# Values of minimum direct gap and in-plane Young's modulus in a set of single layers

All entries in the table come from PBEsol calculations in Quantum ESPRESSO 7.5 and give the minimum direct gap and in-plane Young's modulus of 10 single layers.

| crystal | minimum direct gap (eV) | in-plane Young's modulus (N/m) |
|---|---|---|
| PbBi2Te4 | 1.2 | 69.17 |
| P | 0.7 | 54.26 |
| BSb | 0.3 | 89.84 |
| ZnCl2 | 4.6 | 38.07 |
| PbTe | 1.1 | 47.83 |
| InTe | 1.7 | 41.64 |
| ZnI2 | 2.3 | 31.55 |
| ZnBr2 | 3.7 | 35.27 |
| BAs | 0.7 | 118.45 |
| CdI2 | 2.6 | 24.35 |

The highest in-plane Young's modulus in the table belongs to BAs (118.45 N/m), the lowest in-plane Young's modulus to CdI2 (24.35 N/m). Across the table, a higher in-plane Young's modulus generally occurs with a smaller minimum direct gap. Exceptions exist. One is ZnCl2, whose in-plane Young's modulus of 38.07 N/m is higher than the 31.55 N/m of ZnI2, while its minimum direct gap of 4.6 eV is larger than the 2.3 eV of ZnI2. The 3 crystals that contain zinc have a mean in-plane Young's modulus of 34.96 N/m, the others one of 63.65 N/m.